The table below lists the energy above the bulk and band gap of 9 sheets that contain bromine, calculated with PBE+D3(BJ) in Quantum ESPRESSO.

| crystal | form | energy above the bulk (J/m²) | band gap (eV) |
|---|---|---|---|
| CdIBr | 4 layers | 0.243 | 1.6 |
| AuBr | single layer | 0.299 | 1.9 |
| Mg2Br3Cl | 2 layers | 0.206 | 4.8 |
| Hg2PBr | 3 layers | 0.344 | 0.0 |
| GaCuBr4 | single layer | 0.246 | 0.4 |
| ZnSnBr6 | 3 layers | 0.209 | 1.8 |
| LaBr2 | 4 layers | 0.256 | 0.0 |
| Ca2CuBr2O2 | single layer | 0.344 | 0.0 |
| Bi2I3Br3 | 2 layers | 0.192 | 2.5 |

Crystals with a larger band gap mostly have a lower energy above the bulk. Compare AuBr and CdIBr: the band gap is larger for AuBr (1.9 eV, against 1.6 eV), but the energy above the bulk is higher (0.299 J/m², against 0.243 J/m²).